### Computed net spin moments per atom of selected crystals that contain chromium

The following values of the net spin moments per atom refer to 13 crystals that contain chromium and were obtained from r2SCAN+rVV10 calculations performed with VASP 6.6.1. The crystal structures had been relaxed with PBE before these calculations were performed. The mean atomic mass is included for reference. It is derived from the composition, not calculated.

```
crystal	mean atomic mass (u)	net moment per atom (μB)
CrSb (NiAs type)	86.88	1.536
Cr2SbP (P-6m2)	64.18	1.496
Cr2AsP (P-6m2)	52.47	1.346
CrAuS2 (P-3m1)	78.27	0.750
CrInO3 (R3c)	42.96	0.600
TaCrSe4 (Cmmm)	91.47	0.493
Ta2CrN3 (Immm)	75.99	0.490
HfNbCrN3 (I4mm)	60.90	0.401
CrMoB4 (P6/mmm)	31.86	0.367
Hf2TiCrN4 (P2/m)	64.11	0.239
LaYCr2O6 (R3)	42.78	0.000
TiCrCN (Pmmm)	31.47	0.000
Cr2CN (P4/mmm)	32.50	0.000
```

For most pairs of crystals in the table, the one with the larger net spin moment per atom also has the higher mean atomic mass. An exception is Cr2SbP compared with TaCrSe4: its net spin moment per atom is larger, 1.496 μB against 0.493 μB, yet its mean atomic mass, 64.18 u, is lower than the 91.47 u of TaCrSe4. A mean net spin moment per atom of 0.226 μB is found for the 5 entries that contain nitrogen, compared with 0.824 μB for the rest of the table.